Computed Debye temperature, maximum zone-centre phonon frequency without LO shift and bulk modulus across crystals that contain mercury

Calculations with MACE-MPA-0 in MACE gave the Debye temperature, maximum zone-centre phonon frequency without LO shift and bulk modulus of 15 crystals that contain mercury, which are listed here. Calculations of this kind say nothing about whether each of these crystals can be prepared. Several are hypothetical.

| crystal | structure | elastic Debye temperature (K) | max. phonon at Γ, no LO shift (cm⁻¹) | bulk modulus (GPa) |
|---|---|---|---|---|
| HgTe | zinc blende | 140.83 | 95.9 | 38 |
| KHgTe | C2/m | 108.71 | 126.2 | 16 |
| HgPd2Pt | C2/m | 217.16 | 177.9 | 153 |
| Hg4Te2SeS | P3m1 | 142.50 | 219.5 | 38 |
| Mg2Cd3HgTe6 | Cm | 156.38 | 234.3 | 33 |
| Hg7Se5S2 | R3m | 144.74 | 242.6 | 41 |
| MgZnHg2Te4 | Pmm2 | 159.99 | 243.0 | 36 |
| CdHg2S3 | Imm2 | 173.03 | 253.6 | 49 |
| MgHgSn2As4 | I-4 | 168.85 | 274.8 | 47 |
| MgHgPb2As4 | I-4 | 129.27 | 283.8 | 44 |
| Al4FeHgSe8 | F-43m | 243.32 | 326.8 | 64 |
| MgZn2HgO4 | Cm | 302.07 | 496.6 | 98 |
| Mg3Zn2HgO6 | Cm | 357.31 | 571.6 | 105 |
| Mg3HgO4 | Cm | 352.67 | 574.1 | 94 |
| Be3HgO4 | I-42m | 512.77 | 664.3 | 152 |

In most cases, a higher maximum zone-centre phonon frequency without LO shift goes with a higher Debye temperature. The tendency does not hold for MgHgPb2As4 and HgPd2Pt. The maximum zone-centre phonon frequency without LO shift of MgHgPb2As4 is higher, 283.8 cm⁻¹ against 177.9 cm⁻¹, but its Debye temperature, 129.27 K, is lower than that of HgPd2Pt, 217.16 K.